# Computed mean nearest-neighbour distance, minimum optical phonon frequency and band gap of crystals that contain gallium

The table lists the mean nearest-neighbour distance, minimum optical phonon frequency and band gap of 10 crystals that contain gallium, which we calculate with RPBE in VASP 6.6.1.

| crystal | mean nearest-neighbour distance (Å) | min. optical phonon at Γ (cm⁻¹) | band gap (eV) |
|---|---|---|---|
| Ga2Au (antifluorite) | 2.721 | 124 | 0.000 |
| Ga2Pt (antifluorite) | 2.625 | 146 | 0.000 |
| GaAuSi (half-Heusler) | 2.664 | 74 | 0.000 |
| GaAgSi (half-Heusler) | 2.675 | 101 | 0.000 |
| LiGa2 (fluorite) | 2.635 | 98 | 0.000 |
| VGaC2 (P6_3mc) | 1.935 | 79 | 0.431 |
| TaGaC2 (P6_3mc) | 2.049 | 67 | 0.656 |
| GaAlAs2 (P-4m2) | 2.504 | 88 | 0.803 |
| GaN (NiAs type) | 2.172 | -53 | 0.986 |
| GaN (wurtzite) | 1.982 | 136 | 1.623 |

Where the band gap is larger, the mean nearest-neighbour distance is usually smaller. GaN (NiAs type) and VGaC2 run against this tendency: GaN (NiAs type) has the larger band gap of the two (0.986 eV against 0.431 eV), yet its mean nearest-neighbour distance, 2.172 Å, is larger than that of VGaC2, 1.935 Å.

In the table of phonon frequencies, a negative value represents an imaginary frequency. A structure with such a frequency is not stable in this form.